## Formation energy and band gap for crystals that contain hafnium

For 8 crystals that contain hafnium, I calculated the formation energy and band gap with r2SCAN+D3(BJ), using GPAW 26.7.0. The values are collected below. For clarity, the mean atomic mass is derived from the formula and is not a calculated result.

```
crystal            mean atomic mass (u)  formation energy (eV/atom)  band gap (eV)
HfTaTe2S2 (P2/m)                  113.1                       −1.12           0.00
HfTiTe2Se2 (P3m1)                 106.6                       −1.16           0.00
ZrHfTa2Se8 (P2/m)                 105.3                       −1.22           0.00
Hf2Se3S (P-3m1)                   104.3                       −1.64           0.86
HfWSe2S2 (Pm)                      97.4                       −1.03           0.00
Hf2SnSe4S2 (Cm)                    95.1                       −1.24           0.76
HfW2MoSe4S4 (Pm)                   90.5                       −0.95           0.00
ZrHfSe2S2 (Cm)                     82.0                       −1.74           0.94
```

Of the crystals listed, HfW2MoSe4S4 has the highest formation energy, at −0.95 eV/atom, while ZrHfSe2S2 has the lowest, at −1.74 eV/atom. There is a general tendency for the band gap to be smaller in crystals whose formation energy is higher, with some departures. Although the formation energy is almost identical for ZrHfTa2Se8 (−1.22 eV/atom) and Hf2SnSe4S2 (−1.24 eV/atom), the band gap differs markedly: 0.00 eV against 0.76 eV.